Here we gather the calculated distance to the site's neighbours, density of states near the Fermi level and change in volume per atom of 18 point defects in crystals that contain tin. Every value was obtained with PBEsol using VASP.

```json
[
  {"crystal": "Nb3Sn", "crystal structure": "Pm-3n", "defect": "As-doped, cell of 32 atoms", "mean distance to neighbours (Å)": 2.85, "DOS within 0.4 eV of the Fermi level (states/eV per atom)": 1.084, "change in volume (%)": -1.1},
  {"crystal": "Sn", "crystal structure": "I4_1/amd", "defect": "12.5% Pb", "mean distance to neighbours (Å)": 3.17, "DOS within 0.4 eV of the Fermi level (states/eV per atom)": 0.505, "change in volume (%)": 2.4},
  {"crystal": "SnSb", "crystal structure": "rock salt", "defect": "Bi-doped, cell of 32 atoms", "mean distance to neighbours (Å)": 3.10, "DOS within 0.4 eV of the Fermi level (states/eV per atom)": 0.473, "change in volume (%)": 0.8},
  {"crystal": "Zr2SnC", "crystal structure": "P6_3/mmc", "defect": "12.5% Ga", "mean distance to neighbours (Å)": 3.19, "DOS within 0.4 eV of the Fermi level (states/eV per atom)": 0.368, "change in volume (%)": -0.7},
  {"crystal": "In2Ag3Sn", "crystal structure": "P4/mmm", "defect": "Cd-doped, cell of 24 atoms", "mean distance to neighbours (Å)": 3.01, "DOS within 0.4 eV of the Fermi level (states/eV per atom)": 0.340, "change in volume (%)": -0.6},
  {"crystal": "Sn4As3", "crystal structure": "R-3m", "defect": "16.7% P", "mean distance to neighbours (Å)": 2.78, "DOS within 0.4 eV of the Fermi level (states/eV per atom)": 0.336, "change in volume (%)": -1.3},
  {"crystal": "AuSn", "crystal structure": "NiAs type", "defect": "6.25% Al", "mean distance to neighbours (Å)": 2.70, "DOS within 0.4 eV of the Fermi level (states/eV per atom)": 0.308, "change in volume (%)": -1.5},
  {"crystal": "Zn3Ag3Sn2", "crystal structure": "Pm", "defect": "16.7% Al, −0.5% biaxial strain in the (010) plane", "mean distance to neighbours (Å)": 2.85, "DOS within 0.4 eV of the Fermi level (states/eV per atom)": 0.302, "change in volume (%)": 0.9},
  {"crystal": "CuAg2Sn", "crystal structure": "Pmmn", "defect": "25% In", "mean distance to neighbours (Å)": 2.87, "DOS within 0.4 eV of the Fermi level (states/eV per atom)": 0.281, "change in volume (%)": -0.6},
  {"crystal": "ZnAu2SnTe4", "crystal structure": "I-42m", "defect": "In-doped, cell of 32 atoms", "mean distance to neighbours (Å)": 2.81, "DOS within 0.4 eV of the Fermi level (states/eV per atom)": 0.262, "change in volume (%)": -0.4},
  {"crystal": "Cu3Sn", "crystal structure": "Pmmn", "defect": "25% Bi", "mean distance to neighbours (Å)": 2.82, "DOS within 0.4 eV of the Fermi level (states/eV per atom)": 0.253, "change in volume (%)": 3.0},
  {"crystal": "Si5Ge4Sn", "crystal structure": "R3m", "defect": "8.33% Sb", "mean distance to neighbours (Å)": 2.60, "DOS within 0.4 eV of the Fermi level (states/eV per atom)": 0.184, "change in volume (%)": 1.6},
  {"crystal": "Mg2Sn", "crystal structure": "antifluorite", "defect": "Al-doped, cell of 24 atoms", "mean distance to neighbours (Å)": 2.83, "DOS within 0.4 eV of the Fermi level (states/eV per atom)": 0.181, "change in volume (%)": -0.7},
  {"crystal": "Ge3Sn", "crystal structure": "R3m", "defect": "4.76% P", "mean distance to neighbours (Å)": 2.46, "DOS within 0.4 eV of the Fermi level (states/eV per atom)": 0.180, "change in volume (%)": 0.1},
  {"crystal": "Si5GeSn2", "crystal structure": "R3m", "defect": "20% Ga", "mean distance to neighbours (Å)": 2.62, "DOS within 0.4 eV of the Fermi level (states/eV per atom)": 0.171, "change in volume (%)": 0.5},
  {"crystal": "Si3Sn", "crystal structure": "C2/m", "defect": "12.5% Ga", "mean distance to neighbours (Å)": 2.47, "DOS within 0.4 eV of the Fermi level (states/eV per atom)": 0.163, "change in volume (%)": -1.7},
  {"crystal": "SiGeSn", "crystal structure": "P-3m1", "defect": "P-doped, cell of 24 atoms", "mean distance to neighbours (Å)": 2.47, "DOS within 0.4 eV of the Fermi level (states/eV per atom)": 0.155, "change in volume (%)": -0.2},
  {"crystal": "SnGeSiC", "crystal structure": "R3m", "defect": "As-doped, cell of 28 atoms", "mean distance to neighbours (Å)": 2.14, "DOS within 0.4 eV of the Fermi level (states/eV per atom)": 0.153, "change in volume (%)": -0.8}
]
```

The change in volume per atom ranges from −1.7 % for Si3Sn with 12.5% Ga up to 3.0 % for Cu3Sn with 25% Bi, so these two crystals mark the smallest and the largest change in volume per atom in the table. Comparing the change in volume per atom with the distance to the site's neighbours across the table, we find no consistent pattern connecting them.